Crystals of space group C2/m: mean nearest-neighbour distance and bulk modulus

Scope: 19 crystals of space group C2/m. Quantities: mean nearest-neighbour distance and bulk modulus. All were calculated with SevenNet-0+D3(BJ) in SevenNet.

| crystal | mean nearest-neighbour distance (Å) | bulk modulus (GPa) |
|---|---|---|
| Rb2K3Cl5 | 3.272 | 22.3 |
| Bi2Sb2Te5Se | 3.027 | 39.1 |
| BiSbTeSe2 | 2.867 | 44.3 |
| Sn2Se3S | 2.684 | 36.7 |
| CaCdCl4 | 2.676 | 21.1 |
| GeSn2Se6 | 2.640 | 24.4 |
| Sn3Se2S4 | 2.607 | 26.8 |
| ZrHf4S10 | 2.536 | 45.4 |
| MgZnCl4 | 2.468 | 22.3 |
| Sr3Ca2O5 | 2.446 | 89.1 |
| Cd2HgF6 | 2.357 | 84.8 |
| Sc5AlN6 | 2.173 | 221.2 |
| Ca2HfSnO6 | 2.117 | 155.8 |
| LaY5Nb2O14 | 2.109 | 137.5 |
| La2YCu3O6 | 1.955 | 106.7 |
| Zn2GeSnO6 | 1.930 | 118.7 |
| Zr2HfSiO8 | 1.924 | 205.0 |
| MgSiO3 | 1.704 | 117.9 |
| LuAlSi2O7 | 1.703 | 141.9 |

The bulk modulus ranges from 21.1 GPa for CaCdCl4 to 221.2 GPa for Sc5AlN6. Crystals with a larger mean nearest-neighbour distance mostly have a lower bulk modulus. Compare Sc5AlN6 and MgSiO3. Mean nearest-neighbour distance: 2.173 Å and 1.704 Å. Bulk modulus: 221.2 GPa and 117.9 GPa. So Sc5AlN6 has the larger mean nearest-neighbour distance but the higher bulk modulus. Compare also BiSbTeSe2 with MgZnCl4. The mean nearest-neighbour distance is larger for BiSbTeSe2 (2.867 Å) than for MgZnCl4 (2.468 Å). The bulk modulus does not follow. It is higher for BiSbTeSe2 (44.3 GPa) than for MgZnCl4 (22.3 GPa). Grouped by whether they contain oxygen: mean bulk modulus is 134.1 GPa for the 8 that do and 53.5 GPa for those that do not.